# Mean nearest-neighbour distance and maximum zone-centre phonon frequency without LO shift of crystals that contain lithium

Listed: 18 crystals that contain lithium, with their mean nearest-neighbour distance and maximum zone-centre phonon frequency without LO shift from PET-OMat-S calculations in UPET.

| crystal | structure | mean nearest-neighbour distance (Å) | max. phonon at Γ, no LO shift (cm⁻¹) |
|---|---|---|---|
| LiRh2As | Heusler | 2.568 | 424.5 |
| Li2Cd2SbN | R3m | 2.375 | 485.9 |
| Li2CrGeS6 | R3 | 2.281 | 356.3 |
| LiZnBe2Al2 | Pm | 2.324 | 581.5 |
| Li2CuO2 | Immm | 1.955 | 612.5 |
| Li3Au | Fm-3m | 2.720 | 362.8 |
| BaLi2 | P6/mmm | 3.335 | 265.2 |
| Li3La | Cu3Au type | 3.369 | 280.9 |
| LiBr | wurtzite | 2.550 | 326.6 |
| Li3La | P4/mmm | 3.204 | 311.7 |
| K5LiSe3 | P-62m | 2.954 | 369.7 |
| NaLiBi2Se4 | P4mm | 2.741 | 235.1 |
| Ca2Li2SbAs | P4mm | 2.717 | 347.3 |
| Li2AgSb | Cmcm | 2.785 | 350.2 |
| LiMgAl | half-Heusler | 2.723 | 388.9 |
| Li2InCu | Heusler | 2.725 | 375.5 |
| LiNd2AgAs4 | P-4m2 | 2.813 | 343.9 |
| LiNi2Ag3H4 | Amm2 | 1.797 | 1591.7 |

The maximum zone-centre phonon frequency without LO shift is highest for LiNi2Ag3H4 (1591.7 cm⁻¹) and lowest for NaLiBi2Se4 (235.1 cm⁻¹). Crystals with a higher maximum zone-centre phonon frequency without LO shift mostly have a smaller mean nearest-neighbour distance. K5LiSe3 and LiBr go against this. K5LiSe3 has the higher maximum zone-centre phonon frequency without LO shift (369.7 cm⁻¹ against 326.6 cm⁻¹), yet its mean nearest-neighbour distance is larger: 2.954 Å against 2.550 Å. Average maximum zone-centre phonon frequency without LO shift of the 3 crystals that contain silver: 761.9 cm⁻¹. Of the others: 381.6 cm⁻¹.